MACE calculations with MACE-MPA-0 give the density, elastic constant C12 and Debye temperature of the 10 crystals with the zinc-blende structure listed here.

```
crystal  density (g/cm³)  C12 (GPa)  elastic Debye temperature (K)
MgO                2.744      96.89                         624.36
SiC                3.155     155.29                        1064.53
CdS                4.560      47.03                         199.13
BAs                5.129     136.82                         542.98
CdTe               5.412      28.63                         148.43
GeC                5.686     130.78                         641.54
CdO                6.243      83.82                         221.23
SnC                6.754     117.64                         354.18
InBi               6.858      28.27                         132.72
GePb               7.227      25.04                         128.94
```

GePb has the highest density (7.227 g/cm³), MgO the lowest (2.744 g/cm³). Where the Debye temperature is higher, the density is usually lower. The trend does not hold for GeC and CdS: with a higher Debye temperature (641.54 K against 199.13 K), GeC has a higher density (5.686 g/cm³ against 4.560 g/cm³). The trend also fails for SnC versus CdTe, where the higher Debye temperature of SnC (354.18 K vs. 148.43 K) is accompanied by a higher density (6.754 g/cm³ vs. 5.412 g/cm³). Along SiC 3.155 g/cm³, GeC 5.686 g/cm³, SnC 6.754 g/cm³, each step down the group increases the density.